Calculated values of density of states near the Fermi level and mean nearest-neighbour distance for films with (110) faces

The density of states near the Fermi level and mean nearest-neighbour distance shown in the table for 12 films with (110) faces are not measured but computed, using r2SCAN+D3(BJ) as implemented in the unnamed plane-wave code.

```
crystal,crystal structure,film,DOS within 0.2 eV of the Fermi level (states/eV per atom),mean nearest-neighbour distance (Å)
LiAl(110),Fd-3m,11.2 Å,0.220,2.692
LiAg(110),CsCl type,6.7 Å,0.280,2.632
TaC(110),rock salt,11.0 Å,0.339,2.171
TiSi2(110),Fddd,4.1 Å,0.372,2.426
TaNbC2(110),P4/mmm,4.5 Å,0.373,2.137
IrO2(110),rutile,6.3 Å,0.569,1.944
LaSe(110),rock salt,17.0 Å,0.679,3.003
TiAlCu2(110),Heusler,6.3 Å,0.790,2.554
AgSe(110),zinc blende,19.0 Å,0.851,2.519
TiMoN(110),I4_1md,5.9 Å,0.857,1.970
Zr3Si(110),P4_2/n,7.7 Å,0.910,2.754
Zr4AgAu(110),P4/mmm,4.6 Å,1.228,2.837
```

Zr4AgAu(110) stands out with a density of states near the Fermi level of 1.228 states/eV per atom, the highest in the table, while the density of states near the Fermi level of LiAl(110), at 0.220 states/eV per atom, is the lowest. In this table, the mean nearest-neighbour distance and the density of states near the Fermi level show no clear relation to each other.